Listed below are the band gaps of 14 crystals of space group I-4m2, as calculated with r2SCAN in GPAW. Before these calculations, the crystal structures had been relaxed with LDA. No calculation is needed for the mean atomic mass, which follows from the formula alone.

```
crystal	mean atomic mass (u)	band gap (eV)
GaSi	48.9	0.000
ZrTiSe4	75.8	0.000
HfWO4	71.1	0.000
Ga2InSb2As	95.5	0.328
GaIn2As3	87.4	0.409
Ga3Sb2As	87.9	0.568
Sc2SeS2	46.6	0.699
Al2InSb2As	81.2	0.868
Ga3AsP2	57.7	1.708
Al2GaAs3	58.1	1.766
HfTiO4	48.4	2.758
TaAlSiGeO8	36.4	4.399
TaAlSi2O8	32.7	4.533
HfSiO4	45.1	4.595
```

As a tendency, band gap drops as mean atomic mass grows. Entries with a higher mean atomic mass generally show a smaller band gap. Not every pair follows this. Al2InSb2As has a higher mean atomic mass than GaSi, 81.2 u against 48.9 u, yet its band gap is larger: 0.868 eV against 0.000 eV. Of the entries, 5 contain oxygen. Their mean band gap is 3.257 eV, while the remaining crystals average 0.705 eV.